**Crystals with the rock-salt structure that contain hydrogen: calculated density, band gap and lattice parameter a**

We calculated the density, band gap and lattice parameter a of 8 crystals with the rock-salt structure that contain hydrogen with PBEsol in Quantum ESPRESSO 7.5. The results are collected in the table. Band gaps calculated with PBEsol are usually smaller than measured ones.

\begin{tabular}{lrrr}
\hline
crystal & density (g/cm³) & band gap (eV) & a (Å) \\
\hline
NaH & 1.4 & 3.605 & 4.79 \\
KH & 1.5 & 3.249 & 5.58 \\
LiH & 0.8 & 2.732 & 3.98 \\
RbH & 2.8 & 2.695 & 5.93 \\
VH & 5.8 & 0.000 & 3.90 \\
CuH & 7.7 & 0.000 & 3.83 \\
PtH & 18.3 & 0.000 & 4.14 \\
NiH & 8.0 & 0.000 & 3.67 \\
\hline
\end{tabular}

As a tendency, the band gap is smaller for the crystals with a higher density. NaH does not follow this tendency: its density is higher than that of LiH (1.4 g/cm³ compared with 0.8 g/cm³), yet its band gap is larger (3.605 eV compared with 2.732 eV). The band gap neither rises nor falls consistently down the group in the series LiH 2.732 eV, NaH 3.605 eV, KH 3.249 eV, RbH 2.695 eV.